All values in the table are calculated. They cover the transverse speed of sound, maximum zone-centre phonon frequency without LO shift and shear modulus of 13 crystals of space group Cmmm and come from SevenNet-l3i5 runs in SevenNet.

\begin{tabular}{lrrr}
\hline
crystal & transverse speed of sound (km/s) & max. phonon at Γ, no LO shift (cm⁻¹) & shear modulus (GPa) \\
\hline
Mn3Zn4Ni & 2.4 & 283 & 42.6 \\
Na6BrCl5 & 2.4 & 177 & 13.1 \\
ZrTa2NbN4 & 2.4 & 521 & 64.2 \\
AlCoCu2 & 2.7 & 368 & 54.4 \\
NbBiO4 & 2.8 & 708 & 53.3 \\
Mn2InB2 & 2.8 & 889 & 60.0 \\
Al6CoNi3Ru2 & 2.9 & 350 & 56.4 \\
Ba3Ru2SnO9 & 3.3 & 637 & 74.3 \\
YTaO4 & 3.3 & 778 & 72.2 \\
Ba3HfSn2O9 & 3.6 & 724 & 92.7 \\
Y3TaO7 & 3.7 & 725 & 83.7 \\
VMnO4 & 4.1 & 667 & 76.9 \\
SiGeO4 & 5.5 & 851 & 154.6 \\
\hline
\end{tabular}

Crystals with a higher transverse speed of sound tend to have a higher shear modulus as well. One exception is NbBiO4, whose transverse speed of sound of 2.8 km/s is higher than the 2.4 km/s of ZrTa2NbN4, whilst its shear modulus, 53.3 GPa, is lower than 64.2 GPa. VMnO4 and Ba3HfSn2O9 are a further exception: VMnO4 has the higher transverse speed of sound (4.1 km/s against 3.6 km/s), yet its shear modulus is lower (76.9 GPa against 92.7 GPa). Splitting the table, the 7 crystals that contain oxygen give a mean transverse speed of sound of 3.8 km/s, the remainder 2.6 km/s.